### Calculated density, volume per atom, elastic constant C33 and transverse speed of sound of crystals that contain copper

This table collects calculated density, volume per atom, elastic constant C33 and transverse speed of sound for 13 crystals that contain copper. The calculations were carried out in MACE with MACE-MPA-0.

| crystal | density (g/cm³) | volume per atom (Å³) | C33 (GPa) | transverse speed of sound (km/s) |
|---|---|---|---|---|
| CuCl (wurtzite) | 4.1 | 20.1 | 61.0 | 1.5 |
| MnCu3Sb2 (P4mm) | 8.0 | 17.0 | 116.2 | 1.8 |
| Ca2CuAsO4 (P4/mmm) | 4.4 | 13.2 | 129.0 | 3.1 |
| MnZnAlCu (P4mm) | 6.6 | 13.2 | 134.6 | 2.8 |
| CoCu3Sb2 (P4mm) | 8.8 | 15.6 | 142.3 | 2.0 |
| Fe5CuRh4 (P4/m) | 9.3 | 13.5 | 200.2 | 2.3 |
| Zn4CuO5 (R3m) | 5.5 | 12.3 | 200.4 | 2.5 |
| TiCuRuW (P4mm) | 11.5 | 14.3 | 246.0 | 2.5 |
| Ta2CuAgO6 (R32) | 8.8 | 11.9 | 259.2 | 2.9 |
| TaCuO3 (R-3c) | 8.5 | 11.4 | 259.2 | 2.9 |
| InCuO2 (R-3m) | 6.1 | 14.4 | 279.6 | 2.3 |
| ScAl3Cu2O8 (R-3m) | 4.4 | 10.3 | 310.1 | 4.0 |
| Co3Cu2Ru (P3m1) | 9.4 | 11.9 | 330.2 | 2.9 |

The elastic constant C33 is highest for Co3Cu2Ru, at 330.2 GPa, and lowest for CuCl, at 61.0 GPa. Broadly speaking, the volume per atom falls as the elastic constant C33 rises, though there are some exceptions. InCuO2 and Zn4CuO5 are a case where the tendency fails, since InCuO2 has the higher elastic constant C33 (279.6 GPa compared with 200.4 GPa) but a volume per atom that is larger (14.4 Å³ compared with 12.3 Å³). A further exception is found with TiCuRuW and Ca2CuAsO4. Here TiCuRuW has the higher elastic constant C33 (246.0 GPa against 129.0 GPa), yet its volume per atom is larger than that of Ca2CuAsO4 (14.3 Å³ against 13.2 Å³).